For 7 crystals that contain zirconium, the density and mean nearest-neighbour distance given below were calculated with PBEsol using GPAW. The column for mean atomic mass reflects only the formula of each crystal, not any calculated property.

| crystal | density (g/cm³) | mean atomic mass (u) | mean nearest-neighbour distance (Å) |
|---|---|---|---|
| ZrTa2C3 (Immm) | 11.814 | 81.53 | 2.2340 |
| ZrTaN2 (P4/mmm) | 11.281 | 75.05 | 2.2266 |
| Zr3Al3PdIr2 (P-62m) | 9.139 | 93.94 | 2.6562 |
| ZrHfSiGe (P2_1/m) | 8.784 | 92.61 | 2.6010 |
| ZrHfO4 (P-4m2) | 8.422 | 55.62 | 2.0721 |
| ZrNiGe2 (Pmn2_1) | 7.766 | 73.79 | 2.4775 |
| ZrSeS (Imma) | 4.713 | 67.42 | 2.5889 |

The mean atomic mass and the mean nearest-neighbour distance tend to rise together in this table. Take ZrTa2C3 and ZrSeS. The mean atomic mass of ZrTa2C3 is higher, 81.53 u against 67.42 u, but its mean nearest-neighbour distance, 2.2340 Å, is smaller than that of ZrSeS, 2.5889 Å. Zr3Al3PdIr2 shows the largest mean nearest-neighbour distance in the table (2.6562 Å), while ZrHfO4 shows the smallest mean nearest-neighbour distance (2.0721 Å).